# Calculated net spin moment per atom and Fermi velocity of crystals of space group P4/mmm

Listed below are the net spin moment per atom and Fermi velocity of 18 crystals of space group P4/mmm, as obtained from calculations at the PBE level with CP2K 2026.2. Prior to these calculations, all structures were relaxed with PBEsol.

| crystal | net moment per atom (μB) | mean Fermi velocity (×10⁵ m/s) |
|---|---|---|
| In2CoCu | 0.2 | 6.72 |
| HfCrN2 | 0.7 | 6.01 |
| TiCrN2 | 0.6 | 5.82 |
| In2CoNi | 0.2 | 5.54 |
| Mn2CoAu | 2.3 | 5.54 |
| MnGa2Co | 0.6 | 4.49 |
| Co2SiGe | 0.2 | 4.17 |
| Mn2ZnAl | 1.3 | 3.86 |
| CaFeO2 | 0.8 | 3.72 |
| Al2CoNi | 0.2 | 3.46 |
| TaAlCo2 | 0.5 | 3.36 |
| TiAlCo2 | 0.2 | 3.30 |
| NbAlCo2 | 0.5 | 3.17 |
| MnGa2Fe | 1.1 | 3.13 |
| Nb2CrFe | 0.1 | 3.12 |
| TiNbCo2 | 0.7 | 3.04 |
| TaVFe2 | 0.2 | 2.97 |
| Fe2PtRu | 1.6 | 2.19 |

Among the crystals in the table, In2CoCu has the highest Fermi velocity, at 6.72 ×10⁵ m/s, and Fe2PtRu has the lowest Fermi velocity, at 2.19 ×10⁵ m/s. No consistent tendency in the net spin moment per atom can be read from the Fermi velocity for this set of crystals.

Of the crystals in the table, 5 contain iron. Their Fermi velocity averages 3.03 ×10⁵ m/s, against 4.50 ×10⁵ m/s for the others. A comparison of MnGa2Fe and Nb2CrFe shows that a nearly equal Fermi velocity (3.13 ×10⁵ m/s, 3.12 ×10⁵ m/s) can go with a clearly different net spin moment per atom (1.1 μB, 0.1 μB).